**Maximum gap near the Fermi level and maximum shift of a host atom of hydrogen interstitials**

Unnamed-code calculations at the PBE level supplied the maximum gap near the Fermi level and maximum shift of a host atom of the 9 hydrogen interstitials collected here.

```
crystal,crystal structure,defect,max. gap near the Fermi level (eV),max. shift of a host atom (Å)
Al2SbAs,R3m,"H interstitial, cell of 29 atoms",0.5,0.481
ScGaN2,P-4m2,"H interstitial, cell of 33 atoms",1.8,0.208
TeSe,C2,"H interstitial, cell of 37 atoms",0.3,0.332
GeC,wurtzite,"H interstitial, cell of 49 atoms",1.5,0.449
Ge3N4,P31c,"H interstitial, cell of 29 atoms",1.8,0.255
MgZn2O3,P2/m,"H interstitial, cell of 49 atoms",1.2,0.267
AlN,zinc blende,"H interstitial, cell of 55 atoms",3.2,0.147
Sc4Al3InN8,C2/m,"H interstitial, cell of 49 atoms",1.1,0.248
HfGeO4,Cmmm,"H interstitial, cell of 25 atoms",1.7,0.236
```

The largest maximum shift of a host atom in the table belongs to the H interstitial in Al2SbAs, at 0.481 Å, and the smallest maximum shift of a host atom to the H interstitial in AlN, at 0.147 Å. As a rule, though not without exceptions, the maximum shift of a host atom is smaller where the maximum gap near the Fermi level is larger. One pair that goes against it is the H interstitial in GeC and the H interstitial in Sc4Al3InN8. Although the H interstitial in GeC has the larger maximum gap near the Fermi level, 1.5 eV compared with 1.1 eV, its maximum shift of a host atom of 0.449 Å is larger than the 0.248 Å of the H interstitial in Sc4Al3InN8. A mean maximum shift of a host atom of 0.214 Å for the 4 crystals that contain nitrogen stands against 0.353 Å for all the others.